Table of maximum atomic spin moment and maximum gap near the Fermi level for point defects in crystals that contain gallium

Listed below are 6 point defects in crystals that contain gallium. For each, the maximum atomic spin moment and maximum gap near the Fermi level were obtained by calculation with PBEsol+D3(BJ) in SIESTA 5.4.2. Structural relaxation preceded the calculations and was carried out with r2SCAN.

```
crystal     crystal structure                                       defect  max. spin moment of an atom (μB)  max. gap near the Fermi level (eV)
GaAlAs2                    Cm   Ga vacancy (site 2 of 3), cell of 35 atoms                             0.279                                0.79
AlGaTe2                     –                                20% Pb, sheet                             0.201                                0.75
AlGa2InO6                  R3                   Hg-doped, cell of 40 atoms                             0.168                                1.58
Al3GaAs2P2                 Pm  As vacancy (next to 4 Al), cell of 31 atoms                             0.163                                0.53
Ga2O3                    Ia-3   Ga vacancy (site 1 of 2), cell of 39 atoms                             0.599                                2.05
Sr2GaSbO6                I4/m                 Sb vacancy, cell of 39 atoms                             0.613                                1.93
```

Of all crystals listed, the Sb vacancy in Sr2GaSbO6 has the largest maximum atomic spin moment (0.613 μB) and the As vacancy in Al3GaAs2P2 the smallest (0.163 μB). The maximum atomic spin moment and the maximum gap near the Fermi level tend to rise together across the table. Of the Ga vacancy in GaAlAs2 and Hg-doped AlGa2InO6, it is the Ga vacancy in GaAlAs2 that has the larger maximum atomic spin moment (0.279 μB, against 0.168 μB for Hg-doped AlGa2InO6). Its maximum gap near the Fermi level, however, is smaller: 0.79 eV against 1.58 eV. The 3 crystals that contain oxygen have a mean maximum atomic spin moment of 0.460 μB. For the remaining crystals the mean is 0.214 μB.